Longitudinal speed of sound, mean nearest-neighbour distance and transverse speed of sound for a set of crystals of space group Pm

For 9 crystals of space group Pm, the table gives the longitudinal speed of sound, mean nearest-neighbour distance and transverse speed of sound as obtained from PET-OMat-S calculations carried out with UPET 0.3.1.

| crystal | longitudinal speed of sound (km/s) | mean nearest-neighbour distance (Å) | transverse speed of sound (km/s) |
|---|---|---|---|
| Pd4SiGe3 | 4.6 | 2.502 | 2.26 |
| Co2Pd2SiGe | 5.0 | 2.358 | 2.37 |
| ZrHf2NiSi4 | 5.0 | 2.496 | 2.60 |
| Ni3PdSi2Ge2 | 5.4 | 2.353 | 2.69 |
| ZrNbW2Si4 | 5.9 | 2.548 | 3.20 |
| ZrTa3Si4 | 5.7 | 2.538 | 3.23 |
| Pd2Ru2Si3Ge | 6.0 | 2.450 | 3.25 |
| YScAl2N4 | 7.5 | 1.967 | 3.68 |
| Si2Ge5C5 | 7.4 | 1.898 | 4.49 |

If the crystals are compared in pairs, the one with the higher transverse speed of sound mostly has the higher longitudinal speed of sound too. An exception is found in ZrTa3Si4 and ZrNbW2Si4, where the crystal with the higher transverse speed of sound, ZrTa3Si4 (3.23 km/s against 3.20 km/s), has the lower longitudinal speed of sound, 5.7 km/s against 5.9 km/s. The mean transverse speed of sound is 2.64 km/s for the 4 crystals that contain palladium and 3.44 km/s for all other crystals in the table. These results say nothing about whether all of the crystals can be made. A number of them exist only on paper.